What the table holds is the mean nearest-neighbour distance and band gap of 15 crystals of three elements, and every value comes from an rVV10 calculation run in the unnamed code.

| crystal | mean nearest-neighbour distance (Å) | band gap (eV) |
|---|---|---|
| Tl2ICl (Amm2) | 3.16 | 1.4 |
| MnSb2F12 (P-1) | 1.95 | 1.1 |
| Ge2SeS (Pmn2_1) | 2.54 | 1.0 |
| W3Te2S4 (P1) | 2.51 | 0.8 |
| ZrSeS (Cm) | 2.63 | 0.5 |
| AlBAs2 (Amm2) | 2.10 | 0.4 |
| Pb2SeS (Pmn2_1) | 3.02 | 0.4 |
| ReMo3O12 (Pm) | 1.80 | 0.0 |
| ZrPtSi2 (Pmn2_1) | 2.61 | 0.0 |
| Mn2PBr (P3m1) | 2.38 | 0.0 |
| Pb2Bi2Te5 (P-3m1) | 3.13 | 0.0 |
| HgPbS2 (P-6m2) | 2.62 | 0.0 |
| InB2N3 (R32) | 1.58 | 0.0 |
| Mo3Se2S4 (P-3m1) | 2.48 | 0.0 |
| PtMo3Se8 (Pmm2) | 2.58 | 0.0 |

If we look down the mean nearest-neighbour distance column, Tl2ICl has the largest mean nearest-neighbour distance, 3.16 Å, while InB2N3 has the smallest mean nearest-neighbour distance, 1.58 Å. There is no obvious connection in this table between the mean nearest-neighbour distance of a crystal and its band gap. Now Ge2SeS and PtMo3Se8 are almost equal in mean nearest-neighbour distance, 2.54 Å and 2.58 Å, yet their band gap differs clearly, 1.0 eV against 0.0 eV.